## Crystals of space group P2_1/m that contain tellurium compared by volume per atom and density

For 8 crystals of space group P2_1/m that contain tellurium, the volume per atom and density given here were computed with PET-MAD-S 1.6, using UPET. Unlike the other columns, the mean atomic mass comes from the formula alone and not from the calculations.

```
crystal	volume per atom (Å³)	density (g/cm³)	mean atomic mass (u)
RbHfAgTe3	32.881	6.4	126
Sb2Te2Se	32.474	5.9	116
Sb2Te2S	32.047	5.5	106
NbBiTe4	31.726	7.1	135
Pb3TeSe2	31.444	8.0	151
LaAsTe3	31.091	6.4	119
NbMoTe3	24.571	7.7	114
Ni3Te2	17.236	8.3	86
```

No crystal here exceeds RbHfAgTe3 in volume per atom, and none falls below Ni3Te2, whose value of 17.236 Å³ compares with 32.881 Å³ for RbHfAgTe3. Crystals with a larger volume per atom tend to have a lower density, though the trend is not strict.

Compare RbHfAgTe3 with Sb2Te2S. The former has the larger volume per atom, 32.881 Å³ against 32.047 Å³, but its density is higher, 6.4 g/cm³ against 5.5 g/cm³. The higher density of RbHfAgTe3 comes entirely from its heavier atoms. Their mean mass of 126 u, compared with 106 u for Sb2Te2S, more than makes up for the larger volume each atom occupies. The crystals Sb2Te2S and NbBiTe4 have nearly the same volume per atom, 32.047 Å³ and 31.726 Å³, but their density differs clearly, at 5.5 g/cm³ and 7.1 g/cm³.